### Computed shear modulus, mean nearest-neighbour distance and elastic constant C11 of crystals of the Cu3Au type

The table lists shear modulus, mean nearest-neighbour distance and elastic constant C11 for 13 crystals of the Cu3Au type. I calculated all values with PBE in VASP 6.6.1.

| crystal | shear modulus (GPa) | mean nearest-neighbour distance (Å) | C11 (GPa) |
|---|---|---|---|
| La3Sn | 23.8 | 3.5674 | 66 |
| LaTl3 | 19.7 | 3.4661 | 64 |
| Mg3Al | 23.4 | 3.0966 | 71 |
| Ag3Au | 28.2 | 2.9304 | 124 |
| Ag3Pt | 34.5 | 2.8902 | 148 |
| Pd3Ir | 84.4 | 2.7679 | 286 |
| Pd3Ru | 85.1 | 2.7599 | 273 |
| TaRu3 | 130.5 | 2.7555 | 394 |
| NbRu3 | 129.9 | 2.7524 | 385 |
| VZn3 | 65.5 | 2.7073 | 175 |
| Ni3Sn | 77.7 | 2.6409 | 241 |
| Cu3Ge | 41.0 | 2.6349 | 166 |
| GaFe3 | 59.3 | 2.5852 | 197 |

The elastic constant C11 is highest for TaRu3, with 394 GPa, and lowest for LaTl3, with 64 GPa. Where the shear modulus is higher, the elastic constant C11 is mostly higher as well.

La3Sn and Mg3Al go against this. La3Sn has the higher shear modulus (23.8 GPa against 23.4 GPa), yet its elastic constant C11 is lower: 66 GPa against 71 GPa. Crystals that contain ruthenium (3 of them) show a mean elastic constant C11 of 351 GPa. The others show 154 GPa.